For 9 crystals of three elements, mean nearest-neighbour distance, c-axis product of resistivity and mean free path and Fermi velocity were calculated with PBE in VASP and are tabulated below. The column of mean atomic mass needs no calculation, since the formula fixes it.

```
crystal  structure  mean nearest-neighbour distance (Å)  c-axis product of resistivity and mean free path (×10⁻¹⁶ Ω m²)  mean Fermi velocity (×10⁵ m/s)  mean atomic mass (u)
TiMoC          R3m                                2.107                                                          12.008                           2.553                  51.9
TiAl2Ag      P-6m2                                2.811                                                          39.823                           3.698                  52.4
TiAl2Ag       P3m1                                2.817                                                          15.317                           2.314                  52.4
MnFe2Ni       P3m1                                2.428                                                           8.749                           2.522                  56.3
Mn2CoPd      P-6m2                                2.559                                                          12.188                           3.698                  68.8
Ni2CuMo      P-6m2                                2.557                                                          13.322                           3.410                  69.2
TaVN          P3m1                                2.073                                                           9.485                           4.555                  82.0
AlCuPt        P3m1                                2.571                                                           8.090                           6.932                  95.2
NiPtRu2      P-6m2                                2.595                                                           7.753                           2.949                 114.0
```

- A higher mean atomic mass mostly goes with a smaller c-axis product of resistivity and mean free path.
- One case against the tendency is Ni2CuMo versus TiMoC: mean atomic mass 69.2 u against 51.9 u, but c-axis product of resistivity and mean free path 13.322 ×10⁻¹⁶ Ω m² against 12.008 ×10⁻¹⁶ Ω m², so the c-axis product of resistivity and mean free path of Ni2CuMo is larger.
- Averaged over the 3 crystals that contain titanium, the c-axis product of resistivity and mean free path is 22.383 ×10⁻¹⁶ Ω m². For the rest it is 9.931 ×10⁻¹⁶ Ω m².